Using the unnamed code, PBE calculations were carried out for 10 phosphorus-doped crystals. The table holds their calculated gap between filled and empty levels, distance to the site's neighbours and change in volume per atom.

```
crystal	crystal structure	defect	gap between filled and empty levels (eV)	mean distance to neighbours (Å)	change in volume (%)
Si14GeC	P-42m	P-doped, cell of 32 atoms	0.0	1.9795	-0.556
Si7Ge6Sn	R3m	P-doped, cell of 42 atoms	0.0	2.4573	0.136
InAs	zinc blende	P-doped, cell of 32 atoms	0.0	2.6060	-0.699
SiGe6	R-3m	P-doped, cell of 42 atoms	0.0	2.4243	0.058
Si4GeSn	P3m1	P-doped, cell of 24 atoms	0.0	2.4153	-0.315
YInO3	R32	P-doped, cell of 30 atoms	0.2	2.7917	6.137
BiFeO3	R3c	P-doped, cell of 30 atoms	0.3	2.2221	4.139
ZrHfSi2O8	I-4	P-doped, cell of 24 atoms	0.5	2.1709	6.109
ScInSiGeO7	P1	P-doped, cell of 33 atoms	0.9	2.2455	4.880
SnSiO4	C222_1	P-doped, cell of 24 atoms	1.3	2.2574	4.989
```

Averaged over the 5 crystals that contain oxygen, the gap between filled and empty levels was 0.6 eV, against 0.0 eV for the rest. Where the gap between filled and empty levels was larger, the change in volume per atom was usually larger too. P-doped ScInSiGeO7 and P-doped YInO3 went against this tendency. P-doped ScInSiGeO7 had the larger gap between filled and empty levels (0.9 eV against 0.2 eV), yet its change in volume per atom (4.880 %) was smaller than that of P-doped YInO3 (6.137 %).